Below are calculated electron affinity and ionisation energy for 15 films that contain oxygen. The calculations used r2SCAN and ran in VASP.

<table>
<tr><th>crystal</th><th>crystal structure</th><th>film</th><th>electron affinity (eV)</th><th>ionisation energy (eV)</th></tr>
<tr><td>MgBi2O6(100)</td><td>P4_2/mnm</td><td>4.9 Å</td><td>7.00</td><td>8.129</td></tr>
<tr><td>SnSiO4(100)</td><td>Pmn2_1</td><td>5.9 Å</td><td>5.84</td><td>7.809</td></tr>
<tr><td>GeSnO4(100)</td><td>I-4m2</td><td>5.9 Å</td><td>4.83</td><td>6.598</td></tr>
<tr><td>ZnO(10-10)</td><td>wurtzite</td><td>5.7 Å</td><td>4.29</td><td>5.952</td></tr>
<tr><td>GaSiO3(11-20)</td><td>P-31m</td><td>9.4 Å</td><td>3.78</td><td>7.704</td></tr>
<tr><td>CaLi2SiO4(100)</td><td>I-42m</td><td>7.6 Å</td><td>3.02</td><td>7.216</td></tr>
<tr><td>Sr2HfSiO6(110)</td><td>Fm-3m</td><td>5.5 Å</td><td>2.85</td><td>4.848</td></tr>
<tr><td>KNa2AsO4(100)</td><td>I-42m</td><td>14.3 Å</td><td>2.66</td><td>6.558</td></tr>
<tr><td>BaWO4(110)</td><td>I4_1/amd</td><td>8.5 Å</td><td>2.63</td><td>7.374</td></tr>
<tr><td>ThSiO4(100)</td><td>I4_1/amd</td><td>10.7 Å</td><td>2.22</td><td>7.143</td></tr>
<tr><td>KSbO3(10-11)</td><td>R-3</td><td>9.1 Å</td><td>1.79</td><td>4.911</td></tr>
<tr><td>MgHf2O5(001)</td><td>Cmcm</td><td>10.4 Å</td><td>1.47</td><td>5.637</td></tr>
<tr><td>La2SO2(11-20)</td><td>P-3m1</td><td>8.0 Å</td><td>1.45</td><td>4.358</td></tr>
<tr><td>CaLaAlO4(100)</td><td>I4mm</td><td>7.4 Å</td><td>1.27</td><td>4.948</td></tr>
<tr><td>Cs2O(11-20)</td><td>R-3m</td><td>8.3 Å</td><td>0.97</td><td>1.999</td></tr>
</table>

At the top for electron affinity stands MgBi2O6(100), with 7.00 eV. At the bottom stands Cs2O(11-20), with 0.97 eV. Sort the crystals by electron affinity, and the ionisation energy mostly climbs along with it. Not every crystal fits. ZnO(10-10) has a larger electron affinity than BaWO4(110), 4.29 eV against 2.63 eV. Yet its ionisation energy is lower, 5.952 eV against 7.374 eV.